Calculated formation energy, mean nearest-neighbour distance, density and minimum direct gap for crystals of space group C2/c

The values in the table are computed ones: the formation energy, mean nearest-neighbour distance, density and minimum direct gap of 6 crystals of space group C2/c, from r2SCAN+rVV10 runs in the unnamed plane-wave code. Whether a given crystal can be made is outside what these calculations reveal, and a few of those listed exist only on paper.

```
crystal    formation energy (eV/atom)  mean nearest-neighbour distance (Å)  density (g/cm³)  minimum direct gap (eV)
CaMgSi2O6                      −3.247                                 1.73              3.3                    5.963
CaZnSi2O6                      −2.926                                 1.73              3.9                    5.050
CaCdSi2O6                      −2.847                                 1.74              4.2                    4.560
ZnWO4                          −2.117                                 1.84              7.4                    3.919
ZnMoO4                         −1.979                                 1.83              5.3                    3.195
SbO2                           −1.570                                 1.99              6.7                    2.962
```

Sorted from the highest formation energy to the lowest formation energy, the list starts with SbO2 at −1.570 eV/atom and ends with CaMgSi2O6 at −3.247 eV/atom. The crystal that comes first by minimum direct gap comes last by formation energy, and this reversal holds all the way through the table. If we split the table into the 3 crystals that contain calcium and the rest, the mean formation energy comes out at −3.007 eV/atom and −1.889 eV/atom respectively.